# Minimum direct gaps of crystals that contain niobium

We calculated minimum direct gaps for 9 crystals that contain niobium with GLLB-SC, using GPAW, and put the results in the table below. Before any of this, the crystal structures were relaxed using PBEsol. The mean atomic mass is fixed by the formula alone and isn't an output of the calculations.

```
crystal	minimum direct gap (eV)	mean atomic mass (u)
YNbO4 (P2_1)	5.1	41.0
TaNbO5 (P2_1/m)	5.0	50.6
K2NbSbO6 (P4/mmm)	3.1	38.9
NbAlPb2O6 (P4/mmm)	2.1	63.0
NaNbO3 (R3m)	5.4	32.8
KNbO3 (Amm2)	4.9	36.0
LiNbO3 (R3c)	6.0	29.6
Li2NbAsO6 (R3)	5.4	27.8
K2TaNbO6 (Amm2)	4.1	44.8
```

Of all the crystals listed, LiNbO3 comes out with the largest minimum direct gap, 6.0 eV, while NbAlPb2O6 has the smallest, 2.1 eV. Crystals with a larger minimum direct gap mostly have a lower mean atomic mass. One exception is TaNbO5 against K2NbSbO6: TaNbO5 has the larger minimum direct gap (5.0 eV versus 3.1 eV), but its mean atomic mass is higher, 50.6 u versus 38.9 u. Compare YNbO4 with KNbO3 as well: YNbO4 has a larger minimum direct gap, 5.1 eV against 4.9 eV, and still its mean atomic mass of 41.0 u is higher than the 36.0 u we get for KNbO3.

Not all of these crystals are known to be makeable. Some exist only on paper, and calculations like these don't settle the question.